## Effective electron mass, band gap and effective hole mass for a set of crystals that contain sulfur

This table records the effective electron mass, band gap and effective hole mass calculated for 8 crystals that contain sulfur. Quantum ESPRESSO was used with r2SCAN throughout. The geometries used here came from an earlier relaxation with PBEsol. The mean atomic mass in the table was not a result of the calculations but followed from the formula.

| crystal | structure | electron mass (mₑ) | mean atomic mass (u) | band gap (eV) | hole mass (mₑ) |
|---|---|---|---|---|---|
| NaLiS2 | P3m1 | 0.5 | 24 | 1.5 | 1.37 |
| KLiS2 | P3m1 | 0.6 | 28 | 1.7 | 1.23 |
| ZnBeS2 | P3m1 | 0.5 | 35 | 3.6 | 0.58 |
| RbLiS2 | P3m1 | 0.7 | 39 | 1.8 | 1.50 |
| Na3AgS2 | Ibam | 0.4 | 40 | 2.7 | 1.28 |
| ZnS | zinc blende | 0.2 | 49 | 2.7 | 0.40 |
| CsCuS2 | Cmcm | 1.0 | 65 | 1.1 | 2.37 |
| MgHg3S4 | Pm | 0.1 | 94 | 0.5 | 0.20 |

Crystals with a larger effective electron mass mostly had a larger effective hole mass as well. One counterexample was KLiS2, whose effective electron mass of 0.6 mₑ was larger than that of NaLiS2, at 0.5 mₑ. Its effective hole mass, 1.23 mₑ, was nevertheless smaller than the 1.37 mₑ found for NaLiS2.